Calculated formation energy and mean nearest-neighbour distance for crystals that contain hafnium

The formation energy and mean nearest-neighbour distance given below for 10 crystals that contain hafnium come from calculations with MACE-MPA-0 in MACE. The mean atomic mass is not a result of the calculations but follows directly from the formula.

| crystal | formation energy (eV/atom) | mean atomic mass (u) | mean nearest-neighbour distance (Å) |
|---|---|---|---|
| ZrHfTiSe6 (P3m1) | -0.98 | 88 | 2.68 |
| HfPbO3 (cubic perovskite) | -2.71 | 87 | 2.25 |
| HfTiO4 (Pc) | -3.44 | 48 | 1.93 |
| Zr2HfTiS8 (P-42m) | -1.24 | 55 | 2.47 |
| Sr2ZrHfO6 (Pmm2) | -3.44 | 54 | 2.19 |
| Zr2HfTiO8 (Amm2) | -3.40 | 45 | 2.01 |
| HfNbW2C4 (Pmm2) | -0.18 | 86 | 2.20 |
| BaCaHf2O6 (Amm2) | -3.48 | 63 | 2.17 |
| ZrHf2GeO8 (P-4m2) | -3.03 | 54 | 2.01 |
| ZrHf2Pb3O9 (P4/mmm) | -2.65 | 81 | 2.25 |

Of all the crystals listed, ZrHfTiSe6 has the largest mean nearest-neighbour distance (2.68 Å) and HfTiO4 the smallest (1.93 Å). The mean atomic mass and the mean nearest-neighbour distance broadly rise together: a higher mean atomic mass usually comes with a larger mean nearest-neighbour distance. A counterexample is HfNbW2C4, whose mean atomic mass (86 u) is higher than that of Zr2HfTiS8 (55 u) but whose mean nearest-neighbour distance (2.20 Å) is smaller than the value for Zr2HfTiS8 (2.47 Å).